### Computed band gap, elastic constant C33 and bulk modulus of crystals of space group P-3m1 that contain zinc

For this part of the report, 10 crystals of space group P-3m1 that contain zinc were calculated with PBEsol in VASP, and their band gap, elastic constant C33 and bulk modulus are given in the table.

| crystal | band gap (eV) | C33 (GPa) | bulk modulus (GPa) |
|---|---|---|---|
| Y3Mg2Zn | 0.00 | 104.5 | 48.98 |
| MgZn2Se3 | 0.00 | 132.1 | 75.74 |
| ZnPb2Te3 | 0.00 | 74.0 | 49.38 |
| SrZn2As2 | 0.31 | 108.0 | 61.05 |
| CaZn2As2 | 0.44 | 111.0 | 64.21 |
| MgZn2S3 | 0.53 | 168.0 | 92.27 |
| SrZn2N2 | 0.57 | 232.7 | 122.15 |
| SrZn2P2 | 0.70 | 131.4 | 70.92 |
| CaZn2P2 | 0.72 | 128.1 | 74.93 |
| Mg4ZnCdO6 | 2.19 | 315.9 | 160.48 |

Mg4ZnCdO6 came out with the highest bulk modulus, 160.48 GPa, and Y3Mg2Zn with the lowest bulk modulus, 48.98 GPa. Crystals with a higher elastic constant C33 tended to have a higher bulk modulus as well. Y3Mg2Zn and ZnPb2Te3 went against this. With 104.5 GPa, Y3Mg2Zn had a higher elastic constant C33 than ZnPb2Te3, which had 74.0 GPa. Even so, the bulk modulus of Y3Mg2Zn, 48.98 GPa, was lower than that of ZnPb2Te3, 49.38 GPa. The series SrZn2N2 122.15 GPa, SrZn2P2 70.92 GPa, SrZn2As2 61.05 GPa replaced one element by the member below it in the same group, and each replacement lowered the bulk modulus.